## Comparing ionisation energy, electron affinity and band gap across films with (100) faces that contain oxygen

Below, the table shows the ionisation energy, electron affinity and band gap of 12 films with (100) faces that contain oxygen, as we calculate them with PBEsol in VASP.

```
crystal         crystal structure                     film  ionisation energy (eV)  electron affinity (eV)  band gap (eV)
Sr4Sb2O(100)               I4/mmm                    4.9 Å                   3.078                     2.2           0.83
Li3SbO4(100)               I4/mmm                    6.2 Å                   5.712                     4.2           1.52
RbO(100)                     Immm                   12.5 Å                   1.962                     0.9           1.02
Ba2Cu2O3(100)                   –  13 Å, Ba at the surface                   3.461                     1.7           1.72
Hf3Sn2O10(100)                  –   9 Å, Sn at the surface                   5.543                     5.1           0.49
BAsO4(100)                    I-4                    9.0 Å                   8.463                     5.3           3.12
LuCrO3(100)                  Pnma                    5.5 Å                   4.020                     3.6           0.43
LiMnPO4(100)                  I-4                    7.2 Å                   5.657                     4.0           1.61
Al3GaO6(100)                    –  12 Å, Ga at the surface                   7.200                     3.5           3.71
Mg2SnO4(100)                 Pbam                    7.8 Å                   6.540                     4.8           1.74
Zr2Hf3O10(100)                  –   9 Å, Zr at the surface                   5.022                     2.1           2.96
GeO2(100)                       –   11 Å, O at the surface                   8.344                     6.3           2.07
```

Most crystals follow one pattern here: the larger the band gap, the higher the ionisation energy. RbO(100) does not follow this trend. Its band gap is larger than that of LuCrO3(100) (1.02 eV against 0.43 eV), but its ionisation energy is lower (1.962 eV against 4.020 eV).